The densities of states near the Fermi level of crystals that contain molybdenum from calculations

Below, the table shows the densities of states near the Fermi level of 15 crystals that contain molybdenum, as we calculate them with HSE06 in the unnamed plane-wave code. Before these calculations, we relax the crystal structures with r2SCAN. The column for mean atomic mass needs no calculation, since the formula alone determines it.

\begin{tabular}{lrr}
\hline
crystal & mean atomic mass (u) & DOS within 0.2 eV of the Fermi level (states/eV per atom) \\
\hline
MoSi3C4 (P3m1) & 28.53 & 0.124 \\
Ti3MoSi4 (Pmm2) & 43.99 & 0.321 \\
Al4CuMo (I4/mmm) & 44.57 & 0.131 \\
ZrMoN2 (P-6m2) & 53.80 & 0.304 \\
ZrMo3CN3 (P3m1) & 54.14 & 0.304 \\
NbMo3CN3 (P3m1) & 54.35 & 0.237 \\
Ti3MoGe2 (P-3m1) & 64.14 & 0.541 \\
Mo2Si (P-62m) & 73.33 & 0.417 \\
FeMo (P4/nmm) & 75.90 & 0.464 \\
HfWMoN3 (Imm2) & 83.38 & 0.380 \\
Nb2Mo (I4/mmm) & 93.92 & 0.764 \\
InMo (P4/nmm) & 105.38 & 0.366 \\
WMo (P4/nmm) & 139.90 & 0.402 \\
Hf2Mo (I4/mmm) & 150.98 & 0.990 \\
Ta3Mo (Fm-3m) & 159.70 & 0.890 \\
\hline
\end{tabular}

Of all the crystals here, Hf2Mo shows the highest density of states near the Fermi level, at 0.990 states/eV per atom, while MoSi3C4 shows the lowest density of states near the Fermi level, at 0.124 states/eV per atom. Crystals with a higher mean atomic mass tend to have a higher density of states near the Fermi level as well.

The trend breaks for InMo and Ti3MoGe2. Although the mean atomic mass of InMo is higher (105.38 u, compared with 64.14 u for Ti3MoGe2), the density of states near the Fermi level of InMo is lower (0.366 states/eV per atom, compared with 0.541 states/eV per atom). NbMo3CN3 and Ti3MoSi4 also break the trend. The mean atomic mass of NbMo3CN3 is higher (54.35 u versus 43.99 u), yet NbMo3CN3 has a lower density of states near the Fermi level, 0.237 states/eV per atom against 0.321 states/eV per atom.